## Summary of computed mean nearest-neighbour distance and effective hole mass for single layers

We calculated the mean nearest-neighbour distance and effective hole mass of 8 single layers with PBE as implemented in Quantum ESPRESSO, and the values are collected in the table.

```
crystal   mean nearest-neighbour distance (Å)  hole mass (mₑ)
Al2SeS                                   2.40           2.404
Ga2SeS                                   2.43           3.115
HgCl2                                    2.55           1.484
In2SeS                                   2.62           4.498
ZrSe2                                    2.73           0.179
NiI2                                     2.74           0.533
Sc2Te2Se                                 2.84           0.188
LaYGeI2                                  3.09           0.498
```

The effective hole mass ranged from 0.179 mₑ for ZrSe2 to 4.498 mₑ for In2SeS. In most cases, a larger mean nearest-neighbour distance was accompanied by a smaller effective hole mass. An exception was In2SeS, whose mean nearest-neighbour distance of 2.62 Å exceeded the 2.40 Å of Al2SeS, while its effective hole mass of 4.498 mₑ was larger than the 2.404 mₑ of Al2SeS.